# Calculated surface energy and mean nearest-neighbour distance for films that contain tungsten

7 films that contain tungsten were calculated with MACE-MPA-0 in MACE 0.3.16. The table gives their surface energy and mean nearest-neighbour distance.

| crystal | crystal structure | film | surface energy (J/m²) | mean nearest-neighbour distance (Å) |
|---|---|---|---|---|
| TaW(100) | Cmmm | 6.4 Å | 3.361 | 2.7228 |
| Ir3W(10-10) | P6_3/mmc | 14.3 Å | 2.942 | 2.6851 |
| WMoSi4(100) | C2/m | 15.6 Å | 2.222 | 2.5788 |
| Co3W(0001) | P6_3/mmc | 8.2 Å | 2.618 | 2.4762 |
| WMo(010) | Cmme | 8.9 Å | 3.039 | 2.6948 |
| NbW2Mo2(010) | Fmmm | 4.5 Å | 2.666 | 2.6222 |
| W4Mo(100) | C2/m | 19.3 Å | 3.580 | 2.6928 |

Of all entries, W4Mo(100) reaches the highest surface energy (3.580 J/m²), while WMoSi4(100) has the lowest (2.222 J/m²). A larger mean nearest-neighbour distance tends to go with a higher surface energy in this set. Counterexample: TaW(100), mean nearest-neighbour distance 2.7228 Å, surface energy 3.361 J/m², against W4Mo(100), mean nearest-neighbour distance 2.6928 Å, surface energy 3.580 J/m². The mean nearest-neighbour distance is larger for TaW(100), the surface energy lower. The mean nearest-neighbour distance barely differs between Ir3W(10-10) (2.6851 Å) and W4Mo(100) (2.6928 Å). The surface energy does: 2.942 J/m² against 3.580 J/m².